## Calculated density of states near the Fermi level and Fermi velocity of crystals that contain indium

The table lists the density of states near the Fermi level and Fermi velocity of 8 crystals that contain indium, as calculated with WC in Elk. The crystal structures had been relaxed with PBE before these calculations. The mean atomic mass follows from the chemical formula alone and is not a result of the calculations.

| crystal | mean atomic mass (u) | DOS within 0.2 eV of the Fermi level (states/eV per atom) | mean Fermi velocity (×10⁵ m/s) |
|---|---|---|---|
| InAg (CsCl type) | 111.3 | 0.39 | 12.03 |
| InAu (CsCl type) | 155.9 | 0.44 | 10.64 |
| In2Au (antifluorite) | 142.2 | 0.35 | 11.60 |
| InCu (CsCl type) | 89.2 | 0.40 | 10.90 |
| In2SbP (R-3m) | 95.6 | 0.49 | 7.89 |
| InP (WC type) | 72.9 | 0.49 | 8.50 |
| Li3In (Fm-3m) | 33.9 | 0.40 | 8.42 |
| InTe (CsCl type) | 121.2 | 0.68 | 7.13 |

As a general tendency, the Fermi velocity is lower where the density of states near the Fermi level is higher. An exception is found in InAu and Li3In: although the density of states near the Fermi level of InAu is higher (0.44 states/eV per atom against 0.40 states/eV per atom), its Fermi velocity is higher than that of Li3In (10.64 ×10⁵ m/s against 8.42 ×10⁵ m/s).